In the following table, 11 crystals that contain oxygen are compared by their longitudinal speed of sound and bulk modulus, each value calculated with r2SCAN in VASP.

| crystal | structure | longitudinal speed of sound (km/s) | bulk modulus (GPa) |
|---|---|---|---|
| BaO | rock salt | 4.7 | 75.0 |
| Gd2O3 | P-4m2 | 4.9 | 111.3 |
| SnSO | Imma | 5.0 | 68.5 |
| SrPd2O6 | P-31m | 5.2 | 98.3 |
| CuO | wurtzite | 5.5 | 153.3 |
| MgCd3O4 | Pm-3m | 5.8 | 151.8 |
| SnO2 | Pbca | 6.6 | 182.2 |
| BaMoO3 | cubic perovskite | 6.7 | 194.3 |
| IrRuO4 | I4_1md | 6.8 | 291.4 |
| MoO3 | P4/nmm | 7.1 | 113.6 |
| AlInO3 | R3c | 7.4 | 190.4 |

Where the longitudinal speed of sound is higher, the bulk modulus is mostly higher too. An exception to the tendency is found in MoO3 and SnO2, where the longitudinal speed of sound is higher for MoO3 (7.1 km/s versus 6.6 km/s) while the bulk modulus of MoO3 is lower (113.6 GPa versus 182.2 GPa). Close in longitudinal speed of sound (6.7 km/s and 6.8 km/s), the crystals BaMoO3 and IrRuO4 are far apart in bulk modulus, at 194.3 GPa and 291.4 GPa.